Gap between filled and empty levels and maximum atomic spin moment across hydrogen interstitials

We calculated the gap between filled and empty levels and maximum atomic spin moment of 9 hydrogen interstitials. The method was HSE06@PBE, and the runs were done in GPAW. The geometries were fixed in advance. They had been relaxed with r2SCAN.

| crystal | crystal structure | defect | gap between filled and empty levels (eV) | max. spin moment of an atom (μB) |
|---|---|---|---|---|
| AlF3 | ReO3 type | H interstitial, cell of 33 atoms | 6.12 | 0.3 |
| SiO2 | C2 | H interstitial, cell of 25 atoms | 6.71 | 0.3 |
| CaF2 | fluorite | H interstitial, cell of 25 atoms | 5.05 | 0.3 |
| SrF2 | fluorite | H interstitial, cell of 25 atoms | 5.18 | 0.3 |
| Al2O3 | R-3c | H interstitial, cell of 41 atoms | 3.64 | 0.2 |
| MgS | wurtzite | H interstitial, cell of 37 atoms | 2.47 | 0.2 |
| BiAsO4 | P2_1/c | H interstitial, cell of 25 atoms | 1.89 | 0.2 |
| Mg2SeS | R3m | H interstitial, cell of 33 atoms | 1.64 | 0.2 |
| CaH2 | Pnma | H interstitial, cell of 25 atoms | 0.97 | 0.1 |

Put the gap between filled and empty levels next to the maximum atomic spin moment. Where the gap between filled and empty levels is larger, the maximum atomic spin moment is mostly larger as well. In the table, the H interstitial in SiO2 has the largest gap between filled and empty levels. That value is 6.71 eV. At the other end sits the H interstitial in CaH2, with 0.97 eV.